I ran MACE-MPA-0+D3(BJ) calculations in MACE 0.3.16 for 9 crystals of space group R-3m that contain sulfur, and the table gives the resulting elastic constant C13, longitudinal speed of sound, elastic constant C44 and transverse speed of sound. Whether all of these crystals can be made was not something the calculations could show, and a few exist only on paper.

```
crystal,C13 (GPa),longitudinal speed of sound (km/s),C44 (GPa),transverse speed of sound (km/s)
LiInS2,33,5.352,37,3.143
KSbS2,31,4.454,28,2.431
Sn2TeS3,27,3.713,21,2.041
Sn2SeS3,27,4.200,26,2.405
KYS2,27,5.226,31,3.086
KBiS2,26,3.834,30,2.208
Cs2MgS2O6,26,4.327,19,2.382
Cs2ZnS2O6,25,4.003,16,1.984
Cs2HgS2O6,22,3.040,8,1.195
```

There was a general tendency for a higher transverse speed of sound to go with a higher longitudinal speed of sound. One exception was Sn2TeS3: its transverse speed of sound was higher than that of Cs2ZnS2O6 (2.041 km/s against 1.984 km/s), yet its longitudinal speed of sound was lower (3.713 km/s against 4.003 km/s). Taking only the 3 crystals that contain oxygen, I got a mean longitudinal speed of sound of 3.790 km/s. The others gave a mean of 4.463 km/s. LiInS2 had the highest longitudinal speed of sound in the table (5.352 km/s), and Cs2HgS2O6 had the lowest longitudinal speed of sound (3.040 km/s).